Here we list lattice parameter a and density for 14 crystals of the CdI2 type. The calculations used EAM and were run in LAMMPS. The mean atomic mass is given by the formula of each crystal. It is not a result of the calculations.

| crystal | mean atomic mass (u) | a (Å) | density (g/cm³) |
|---|---|---|---|
| Mg2Pb | 85.27 | 3.32 | 5.59 |
| FeCo2 | 57.90 | 2.51 | 8.56 |
| Co2Ag | 75.25 | 2.68 | 9.36 |
| Co2Pd | 74.76 | 2.63 | 9.84 |
| Ag2Au | 137.57 | 2.87 | 13.53 |
| Co2Pt | 104.32 | 2.61 | 13.99 |
| Ag2Pt | 136.94 | 2.78 | 14.35 |
| Ni2Pt | 104.16 | 2.59 | 14.37 |
| W2Mo | 154.54 | 4.48 | 16.16 |
| AgAu2 | 167.27 | 2.87 | 16.46 |
| Ta2W | 181.91 | 4.61 | 17.56 |
| CuPt2 | 151.24 | 2.70 | 18.35 |
| TaW2 | 182.88 | 4.54 | 18.43 |
| AuPt2 | 195.71 | 2.79 | 20.58 |

- Among these crystals, the lattice parameter a of Ta2W is largest, at 4.61 Å. The lattice parameter a of FeCo2 is smallest, at 2.51 Å.
- The table shows a trend. Where the lattice parameter a is larger, the mean atomic mass is mostly higher.
- The trend does not hold for Mg2Pb and CuPt2. Lattice parameter a: 3.32 Å for Mg2Pb, 2.70 Å for CuPt2. Mean atomic mass: 85.27 u for Mg2Pb, 151.24 u for CuPt2. So Mg2Pb has the larger lattice parameter a, but its mean atomic mass is lower.
- A similar lattice parameter a does not mean a similar mean atomic mass. Ag2Pt and AuPt2 have 2.78 Å and 2.79 Å, but 136.94 u and 195.71 u.